Calculated values of band gap, mean nearest-neighbour distance and layer spacing across sheets that contain selenium

What follows is a table of band gap, mean nearest-neighbour distance and layer spacing for 8 sheets that contain selenium, computed with SIESTA 5.4.2 at the LDA level.

| crystal | form | band gap (eV) | mean nearest-neighbour distance (Å) | layer spacing (Å) |
|---|---|---|---|---|
| GeSb2Te2Se2 | 2 layers | 0.000 | 2.86 | 13.067 |
| GeSb2Se4 | 2 layers | 0.000 | 2.78 | 12.798 |
| Y2Se3 | 3 layers | 1.656 | 2.76 | 9.408 |
| Sb2TeSeS | 2 layers | 0.331 | 2.86 | 9.321 |
| MoTeSe | 4 layers | 0.000 | 2.59 | 6.618 |
| HfSnTe2Se2 | 2 layers | 0.000 | 2.72 | 6.382 |
| WMoSe2S2 | 3 layers | 0.923 | 2.43 | 6.206 |
| HfSe2 | 4 layers | 0.235 | 2.64 | 5.962 |

As a rule, though not without exceptions, the crystals whose layer spacing is larger are also those whose mean nearest-neighbour distance is larger. Set against Sb2TeSeS, GeSb2Se4 breaks the pattern: with 12.798 Å its layer spacing is larger than the 9.321 Å of Sb2TeSeS, but with 2.78 Å its mean nearest-neighbour distance is smaller than the 2.86 Å of Sb2TeSeS.